## Table of elastic constant C11 and minimum optical phonon frequency: crystals of space group P3m1

The table below lists the elastic constant C11 and minimum optical phonon frequency of 7 crystals of space group P3m1, all calculated with PET-OMat-S in UPET 0.3.1.

```
crystal,C11 (GPa),min. optical phonon at Γ (cm⁻¹)
ZrTi2CN2,448.5,146.14
Al4Ni3Cu2Ir,206.2,72.97
Zn2CdCuO4,150.1,46.42
Ga3AsPN,130.4,61.69
NiAg2Sn,87.2,46.91
MgGa2AgGe2,55.2,57.40
Ga2InBi2P,54.2,24.96
```

The minimum optical phonon frequencies range from 24.96 cm⁻¹ for Ga2InBi2P to 146.14 cm⁻¹ for ZrTi2CN2. Taken as a whole, the entries with a higher elastic constant C11 also show a higher minimum optical phonon frequency in most cases. One departure concerns Zn2CdCuO4 and MgGa2AgGe2. The elastic constant C11 is 150.1 GPa for Zn2CdCuO4 and 55.2 GPa for MgGa2AgGe2, while the minimum optical phonon frequency is 46.42 cm⁻¹ and 57.40 cm⁻¹ respectively, so the minimum optical phonon frequency of Zn2CdCuO4 is lower despite the higher elastic constant C11.